**Films that contain magnesium: work function, mean nearest-neighbour distance, density of states near the Fermi level and surface energy**

This table holds work function, mean nearest-neighbour distance, density of states near the Fermi level and surface energy of 9 films that contain magnesium. None of it is measured. I calculated everything with PBEsol in the unnamed code.

| crystal | crystal structure | film | work function (eV) | mean nearest-neighbour distance (Å) | DOS within 0.2 eV of the Fermi level (states/eV per atom) | surface energy (J/m²) |
|---|---|---|---|---|---|---|
| MgGa3Ni4(10-10) | R-3m | 5.9 Å | 4.21 | 2.39 | 0.6 | 1.7 |
| MgMnMo2N4(11-20) | P-3m1 | 5.7 Å | 4.14 | 2.00 | 0.6 | 2.9 |
| MgSc(110) | CsCl type | 12.6 Å | 3.84 | 3.05 | 1.4 | 1.2 |
| MgAl5(010) | C2/m | 8.8 Å | 3.70 | 2.76 | 0.4 | 1.0 |
| Li2Mg4CoAu(11-20) | R-3m | 4.5 Å | 3.60 | 2.62 | 0.6 | 0.9 |
| BaMgAgGe2(100) | I-4m2 | 6.8 Å | 3.59 | 2.74 | 0.5 | 1.0 |
| Li4MgHg2Ge(11-20) | R3m | 4.6 Å | 3.54 | 2.71 | 0.4 | 0.7 |
| MgNi2P(100) | Pnma | 9.6 Å | 3.52 | 2.30 | 0.4 | 1.6 |
| MgSi(010) | P-1 | 17.3 Å | 3.18 | 2.56 | 0.3 | 0.8 |

The work function is largest for MgGa3Ni4(10-10), with 4.21 eV, and smallest for MgSi(010), with 3.18 eV. The density of states near the Fermi level and the work function tend to rise together in this table. Compare MgSc(110) and MgGa3Ni4(10-10). The density of states near the Fermi level of MgSc(110) is higher (1.4 states/eV per atom against 0.6 states/eV per atom), but its work function, 3.84 eV, is smaller than that of MgGa3Ni4(10-10), 4.21 eV.